## Net spin moment per atom, work function and density of states near the Fermi level across films that contain germanium

Here are net spin moment per atom, work function and density of states near the Fermi level for 10 films that contain germanium. All values come from PBE calculations run in VASP 6.6.1. Before these calculations, all structures had been relaxed with PBEsol.

| crystal | crystal structure | film | net moment per atom (μB) | work function (eV) | DOS within 0.2 eV of the Fermi level (states/eV per atom) |
|---|---|---|---|---|---|
| BeCoNiGe(110) | F-43m | 7.7 Å | 0.0 | 4.9 | 0.45 |
| Mn2AlInGe2(001) | – | 12 Å, In at the surface | 0.5 | 4.5 | 0.48 |
| Co3Ru3Si3Ge2Sn(100) | – | 14 Å, Sn at the surface | 0.1 | 4.1 | 0.54 |
| Co3Ru3Si3Ge2Pb(100) | – | 14 Å, Pb at the surface | 0.1 | 3.8 | 0.57 |
| MnFeGe2(100) | P2_1 | 13.9 Å | 0.9 | 4.2 | 0.69 |
| CoRuSiGe(100) | P2_1 | 4.6 Å | 0.1 | 4.4 | 0.73 |
| Fe5Ge3Sn2(10-10) | – | 7 Å, Sn at the surface | 0.9 | 4.3 | 0.89 |
| Fe3Ni3Ge2(111) | – | 8 Å, Ni at the surface | 0.9 | 4.7 | 1.07 |
| Mn3Ge(111) | Cu3Au type | 8.3 Å | 1.4 | 4.5 | 1.19 |
| Co3Ge2(11-20) | P-6m2 | 3.9 Å | 0.6 | 4.8 | 1.23 |

In most cases the crystal with the larger net spin moment per atom also has the higher density of states near the Fermi level. Compare Mn2AlInGe2(001) with Co3Ru3Si3Ge2Pb(100): net spin moment per atom is 0.5 μB and 0.1 μB, density of states near the Fermi level is 0.48 states/eV per atom and 0.57 states/eV per atom. So Mn2AlInGe2(001) has the larger net spin moment per atom but the lower density of states near the Fermi level.

MnFeGe2(100) and Co3Ge2(11-20) are another exception: MnFeGe2(100) has the larger net spin moment per atom (0.9 μB against 0.6 μB), yet its density of states near the Fermi level is lower than that of Co3Ge2(11-20) (0.69 states/eV per atom against 1.23 states/eV per atom). Mean net spin moment per atom: 0.2 μB for the 5 crystals that contain cobalt, 0.9 μB for all others. Of all crystals in the table, Mn3Ge(111) has the largest net spin moment per atom (1.4 μB) and BeCoNiGe(110) the smallest net spin moment per atom (0.0 μB).